The following table holds 9 point defects in crystals that contain sulfur together with their distance to the site's neighbours and change in volume per atom, all calculated by me with LDA in VASP.

| crystal | crystal structure | defect | mean distance to neighbours (Å) | change in volume (%) |
|---|---|---|---|---|
| BeCdSeS | R3m | N-doped, cell of 28 atoms | 1.577 | -3.427 |
| CdS | wurtzite | 5.56% Mn | 2.349 | -1.144 |
| WSeS | P-3m1 | 12.5% P | 2.415 | -1.623 |
| ZnCd3S4 | P-43m | 12.5% In | 2.510 | 1.353 |
| MgZn3Se3S | Pm | Ga-doped, cell of 32 atoms | 2.524 | 1.394 |
| ZnCdSeS | R3m | Te-doped, cell of 28 atoms | 2.623 | 1.552 |
| Mg4Se3S | R3m | Sb-doped, cell of 32 atoms | 2.720 | 1.713 |
| Sn4Se3S5 | P3m1 | 25% Bi | 2.818 | 1.826 |
| HfPtSn2S8 | P3m1 | Br-doped, cell of 36 atoms | 2.824 | 1.171 |

In this table Br-doped HfPtSn2S8 has the largest distance to the site's neighbours, 2.824 Å, and N-doped BeCdSeS the smallest, 1.577 Å. Crystals with a larger change in volume per atom mostly have a larger distance to the site's neighbours as well. Not every pair follows this. For Te-doped ZnCdSeS the change in volume per atom is 1.552 % and for Br-doped HfPtSn2S8 it is 1.171 %, so Te-doped ZnCdSeS has the larger change in volume per atom, yet the distance to the site's neighbours of Te-doped ZnCdSeS, 2.623 Å, is smaller than that of Br-doped HfPtSn2S8, 2.824 Å. The mean distance to the site's neighbours is 2.265 Å among the 4 crystals that contain cadmium and 2.660 Å among the others.